### Summary of density of states near the Fermi level, change in volume per atom and distance to the site's neighbours in point defects in crystals that contain copper

The table lists density of states near the Fermi level, change in volume per atom and distance to the site's neighbours for 8 point defects in crystals that contain copper, calculated with PBE in VASP.

| crystal | crystal structure | defect | DOS within 0.4 eV of the Fermi level (states/eV per atom) | change in volume (%) | mean distance to neighbours (Å) |
|---|---|---|---|---|---|
| Li3Cu2O4 | C2/m | 16.7% Ni | 0.46 | −2.470 | 1.8735 |
| Cu3Pt2Ir | P3m1 | 12.5% Ga | 0.76 | −0.480 | 2.6948 |
| BaGaCu2 | R-3m | 12.5% Ge | 0.52 | −0.377 | 2.5267 |
| Al8Cu3Ir | C222 | 3.12% Zn | 0.39 | −0.031 | 2.9628 |
| Cu3AsSe4 | I-42m | W-doped, cell of 32 atoms | 0.39 | 0.009 | 2.3868 |
| ScCuSi | P-62m | As-doped, cell of 27 atoms | 0.25 | 0.821 | 2.6557 |
| CuS | P6_3/mmc | 16.7% As | 0.35 | 1.631 | 2.3573 |
| Zr3Cu4Si2 | P-62m | In-doped, cell of 27 atoms | 0.44 | 2.469 | 2.6056 |

The highest density of states near the Fermi level belongs to Cu3Pt2Ir with 12.5% Ga (0.76 states/eV per atom), the lowest to As-doped ScCuSi (0.25 states/eV per atom). Crystals whose density of states near the Fermi level is higher tend to have a smaller change in volume per atom. Compared with As-doped ScCuSi, In-doped Zr3Cu4Si2 has a higher density of states near the Fermi level (0.44 states/eV per atom, 0.25 states/eV per atom) and still a larger change in volume per atom (2.469 %, 0.821 %).